I have now computed volume per atom and minimum direct gap for 18 crystals that contain indium with HISS, running the unnamed code, and the results are collected in the following table. The column of mean atomic mass is derived from the formula of each crystal rather than calculated.

| crystal | structure | volume per atom (Å³) | mean atomic mass (u) | minimum direct gap (eV) |
|---|---|---|---|---|
| AgInTe2 | I-42d | 33.74 | 119.47 | 1.4 |
| AlGaIn2Te4 | I-42m | 30.77 | 104.59 | 0.4 |
| GaInTe2 | I4/mcm | 30.63 | 109.94 | 0.3 |
| InCuTe2 | I-42d | 30.18 | 108.39 | 1.5 |
| AlGaIn2Se4 | I-42m | 25.93 | 80.28 | 0.5 |
| Al3InAs4 | Pmm2 | 23.83 | 61.93 | 2.3 |
| Al2GaIn2P5 | R3m | 22.14 | 50.82 | 2.4 |
| Al3InP4 | Pmm2 | 21.41 | 39.96 | 2.5 |
| GaIn3N4 | P-43m | 14.04 | 58.78 | 1.8 |
| AlIn3N4 | P-43m | 13.74 | 53.43 | 2.4 |
| InCuO2 | R-3m | 13.47 | 52.59 | 3.7 |
| Y2Sc2InN5 | C2/m | 12.76 | 45.26 | 2.6 |
| Al2GaIn2N5 | R3m | 12.33 | 42.34 | 2.7 |
| In3BN4 | P-43m | 12.14 | 51.41 | 2.2 |
| MgGaInO4 | R3m | 11.39 | 38.98 | 5.1 |
| Al3InN4 | Pmm2 | 11.32 | 31.47 | 4.3 |
| Sc2Ga2InN5 | C2/m | 10.63 | 41.42 | 4.0 |
| Sc2Al2InN5 | C2/m | 10.24 | 32.87 | 3.9 |

As far as I can see, the minimum direct gap tends to run against the mean atomic mass: where the mean atomic mass is higher, the minimum direct gap is usually smaller. I note an exception in InCuO2 compared with Al3InP4: its mean atomic mass is higher (52.59 u versus 39.96 u), while its minimum direct gap is larger (3.7 eV versus 2.5 eV).